PET-MAD-S 1.6 calculations with UPET were performed for 12 crystals that contain molybdenum, and the resulting mean nearest-neighbour distance and minimum optical phonon frequency are given in the table.

| crystal | mean nearest-neighbour distance (Å) | min. optical phonon at Γ (cm⁻¹) |
|---|---|---|
| Zr3Mo3Bi2 (R32) | 2.766 | 80.8 |
| Ta2W2Mo (I4mm) | 2.764 | 88.5 |
| Ta2WMo2 (C2/m) | 2.761 | 105.2 |
| PtMo (Pmma) | 2.729 | 91.2 |
| Ta2WMo3 (Amm2) | 2.726 | 101.9 |
| AgRu5WMo (Amm2) | 2.665 | 92.2 |
| ZrMoSe5 (I4mm) | 2.419 | -44.3 |
| Li2MoGeS6 (R-3) | 2.394 | -122.5 |
| HfTa2MoC4 (R3m) | 2.224 | 79.1 |
| Ti4MoN5 (C2/m) | 2.101 | -109.7 |
| Nb2MoO8 (Cmm2) | 1.834 | -302.0 |
| ZnMoO4 (I4_1/a) | 1.827 | -42.2 |

In most cases, the minimum optical phonon frequency is higher where the mean nearest-neighbour distance is larger. This tendency is not followed by Zr3Mo3Bi2 and Ta2WMo3. Although the mean nearest-neighbour distance of Zr3Mo3Bi2 is larger (2.766 Å against 2.726 Å), its minimum optical phonon frequency of 80.8 cm⁻¹ is lower than the 101.9 cm⁻¹ of Ta2WMo3. Nb2MoO8 and ZnMoO4 have nearly the same mean nearest-neighbour distance (1.834 Å and 1.827 Å) but clearly different minimum optical phonon frequencies (-302.0 cm⁻¹ and -42.2 cm⁻¹). A negative frequency in the table is to be read as an imaginary one, and it signifies that the structure is unstable in this form.